Work function, surface energy and mean nearest-neighbour distance for a set of films with (110) faces

Below are 8 films with (110) faces with their work function, surface energy and mean nearest-neighbour distance. The values come from PBEsol calculations run in GPAW.

| crystal | crystal structure | film | work function (eV) | surface energy (J/m²) | mean nearest-neighbour distance (Å) |
|---|---|---|---|---|---|
| ZnO(110) | rock salt | 4.5 Å | 4.99 | 1.793 | 2.0805 |
| MnAlFe2(110) | Heusler | 7.9 Å | 4.85 | 2.951 | 2.3941 |
| TiAlCoCu(110) | P4mm | 7.9 Å | 4.30 | 1.863 | 2.4322 |
| Al4Co3Ru(110) | P4/mmm | 8.1 Å | 4.91 | 2.456 | 2.4373 |
| CaBe2Ge2(110) | P4/nmm | 8.0 Å | 3.94 | 1.047 | 2.4423 |
| ScNbSi4(110) | F222 | 6.4 Å | 4.08 | 2.222 | 2.4718 |
| Mo(110) | bcc | 8.9 Å | 4.73 | 3.173 | 2.6365 |
| YAl(110) | CsCl type | 12.6 Å | 3.55 | 1.260 | 3.0726 |

Crystals with a larger mean nearest-neighbour distance tend to have a smaller work function. Not every crystal fits. Mo(110) has the larger mean nearest-neighbour distance (2.6365 Å, against 2.4423 Å for CaBe2Ge2(110)) but the larger work function (4.73 eV, against 3.94 eV). The work function ranges from 3.55 eV for YAl(110) to 4.99 eV for ZnO(110).